**Computed mean nearest-neighbour distance and lattice parameter b for crystals of space group Pmma that contain iodine**

For 7 crystals of space group Pmma that contain iodine, the mean nearest-neighbour distance and lattice parameter b come from calculations with PBEsol in VASP. The table collects them.

| crystal | mean nearest-neighbour distance (Å) | b (Å) |
|---|---|---|
| SbTe2I | 2.89 | 4.2589 |
| HgTe2I | 2.87 | 4.2455 |
| AuTe2I | 2.85 | 4.0740 |
| AsTe2I | 2.82 | 4.0011 |
| AuHgTeI | 2.77 | 4.7564 |
| AgHgTeI | 2.74 | 4.9309 |
| AuP2I | 2.46 | 3.6515 |

Of all crystals in the table, SbTe2I has the largest mean nearest-neighbour distance and AuP2I the smallest. The mean nearest-neighbour distance does not follow the lattice parameter b in any clear way here.